This table holds calculated values of change in volume per atom and distance to the site's neighbours for 10 tin-doped crystals. The calculations used SevenNet-0 and were run in SevenNet.

```
crystal	crystal structure	defect	change in volume (%)	mean distance to neighbours (Å)
Si5GeN8	R-3m	Sn-doped, cell of 28 atoms	4.87	2.094
WSiGe	I4mm	Sn-doped, cell of 27 atoms	1.73	2.764
Ga5As4P	R3m	Sn-doped, cell of 30 atoms	1.17	2.580
C	Ia-3	Sn-doped, cell of 32 atoms	8.41	1.974
AlGa2As3	I-4m2	Sn-doped, −1.2% biaxial strain in the (001) plane, cell of 30 atoms	1.02	2.629
MgB4	Pnma	Sn-doped, cell of 40 atoms	4.51	2.386
Hf3Ti3C2N4	Cm	Sn-doped, cell of 36 atoms	1.69	2.337
SiO2	C2/c	Sn-doped, cell of 24 atoms	6.77	1.937
Ti3GeC2	P6_3/mmc	Sn-doped, cell of 48 atoms	1.18	2.984
SiC	wurtzite	Sn-doped, cell of 48 atoms	2.13	2.097
```

As the distance to the site's neighbours grows, the change in volume per atom tends to fall, though not in every case. An exception appears between Sn-doped WSiGe (distance to the site's neighbours 2.764 Å, change in volume per atom 1.73 %) and Sn-doped Ga5As4P (distance to the site's neighbours 2.580 Å, change in volume per atom 1.17 %). The distance to the site's neighbours is larger for Sn-doped WSiGe, but its change in volume per atom is larger. Sn-doped Ti3GeC2 and Sn-doped AlGa2As3 do not follow the tendency either. Sn-doped Ti3GeC2 reaches the larger distance to the site's neighbours of the two (2.984 Å against 2.629 Å), yet its change in volume per atom (1.18 %) is larger than that of Sn-doped AlGa2As3 (1.02 %). Sn-doped C reaches the largest change in volume per atom in the table (8.41 %), while Sn-doped AlGa2As3 has the smallest (1.02 %).